For 10 crystals that contain selenium, I calculated band gaps with RPBE in PySCF 2.15.1, and the table collects them. Structures came from an earlier relaxation with PBEsol. Keep in mind that the mean atomic mass is simply worked out from the formula.

\begin{tabular}{lrrr}
\hline
crystal & structure & mean atomic mass (u) & band gap (eV) \\
\hline
Hg3SeS2 & P-3m1 & 124.14 & 0.0 \\
Hf3PbSe8 & Cmmm & 114.54 & 0.0 \\
SbSeI & Pnma & 109.21 & 1.1 \\
ZnHgSnSe4 & I-4 & 100.08 & 0.9 \\
HfSn3Se8 & Pm-3m & 97.20 & 0.0 \\
Lu2SeO2 & P-3m1 & 92.18 & 2.2 \\
Gd2SeO2 & P-3m1 & 85.09 & 2.0 \\
La2SeO2 & P-3m1 & 77.76 & 2.5 \\
AlAgSeS & I2\_12\_12\_1 & 61.47 & 1.7 \\
K2Se & antifluorite & 52.39 & 2.5 \\
\hline
\end{tabular}

By and large, the band gap is smaller for crystals whose mean atomic mass is higher. An exception shows up with SbSeI, whose mean atomic mass of 109.21 u is higher than that of HfSn3Se8 (97.20 u). Its band gap, 1.1 eV, is nonetheless larger than the 0.0 eV of HfSn3Se8. For the 3 entries that contain oxygen, the mean band gap comes to 2.2 eV. The remaining crystals average 0.9 eV.